Calculated longitudinal speed of sound, Debye temperature and bulk modulus of crystals of space group Pc

The table covers 10 crystals of space group Pc. Their longitudinal speed of sound, Debye temperature and bulk modulus were obtained from calculations with PET-MAD-S 1.6 in UPET. Whether every crystal here can be synthesised is not established by the calculations, and some are purely hypothetical.

| crystal | longitudinal speed of sound (km/s) | elastic Debye temperature (K) | bulk modulus (GPa) |
|---|---|---|---|
| CdCu2SnSe2S2 | 4.17 | 239.4 | 62.64 |
| ZrWO4 | 6.12 | 464.6 | 208.91 |
| Zn2GeSnN4 | 6.56 | 521.5 | 161.33 |
| AlGaAsN | 5.74 | 403.6 | 87.26 |
| AlGaCu2Te4 | 3.86 | 225.7 | 51.69 |
| TaNbW2Si6Ge2 | 6.28 | 538.0 | 168.37 |
| ZrWSe4 | 4.25 | 248.0 | 90.24 |
| HfWSe4 | 4.10 | 245.7 | 95.03 |
| ZnPdP4 | 5.89 | 425.8 | 96.50 |
| AlGaPN | 7.20 | 544.4 | 114.49 |

Across the table, longitudinal speed of sound and Debye temperature largely rise together. CdCu2SnSe2S2 and HfWSe4 do not follow this: CdCu2SnSe2S2 has the higher longitudinal speed of sound (4.17 km/s against 4.10 km/s), but its Debye temperature is lower (239.4 K against 245.7 K). Averaged over the 3 crystals that contain selenium, the longitudinal speed of sound is 4.17 km/s, against 5.95 km/s for the rest.